### Computed formation energy and volume per atom of some crystals that contain nickel

The table below lists the formation energy and volume per atom of 16 crystals that contain nickel, as calculated with PBEsol in SIESTA. The mean atomic mass follows from the formula of each crystal and is not among the calculated results.

```
crystal                mean atomic mass (u)  formation energy (eV/atom)  volume per atom (Å³)
Ta2Ni (I4/mcm)                       140.20                     -0.2521                 15.20
NiAuSn2 (P3m1)                       123.27                     -0.1908                 19.53
InNi2Au2Pd2Ge (P3m1)                 113.95                      0.0908                 15.29
Ni2Pd2Te2SeS (P3m1)                   87.06                     -0.1958                 17.76
Ni2AgSn (Pmm2)                        85.99                      0.0509                 14.31
NiPd2PtSi4 (P-1)                      72.37                     -0.6052                 14.07
BaNi2AsP (I4mm)                       72.12                     -0.7721                 18.62
NiRuSi (half-Heusler)                 62.62                      0.0544                 13.63
FeNi (R-3m)                           57.27                      0.0218                 10.85
AlCoNi2 (R-3m)                        50.83                     -0.1168                 11.24
AlNiCu (P3m1)                         49.74                     -0.1317                 12.07
TiCo2NiSi2 (P2_1/c)                   46.77                     -0.6519                 11.84
Ni7PdSi8 (Cm)                         46.37                     -0.5676                 12.23
Ni7RuSi8 (Cm)                         46.04                     -0.5839                 12.12
Al2Ni (CdI2 type)                     37.55                     -0.3021                 13.46
Ni3N4 (Fd-3m)                         33.16                      0.2643                  8.83
```

As a rule, though not always, the crystals whose mean atomic mass is higher are also those whose volume per atom is larger. Not every pair fits, however. For FeNi and Al2Ni the mean atomic mass is 57.27 u and 37.55 u, and the volume per atom is 10.85 Å³ and 13.46 Å³, so the higher mean atomic mass here goes with the smaller volume per atom. No crystal in the table exceeds NiAuSn2 in volume per atom, which reaches 19.53 Å³ there, and none falls below Ni3N4, at 8.83 Å³.

It should be borne in mind that such calculations say nothing about whether each of these crystals can be prepared. Some are known only on paper.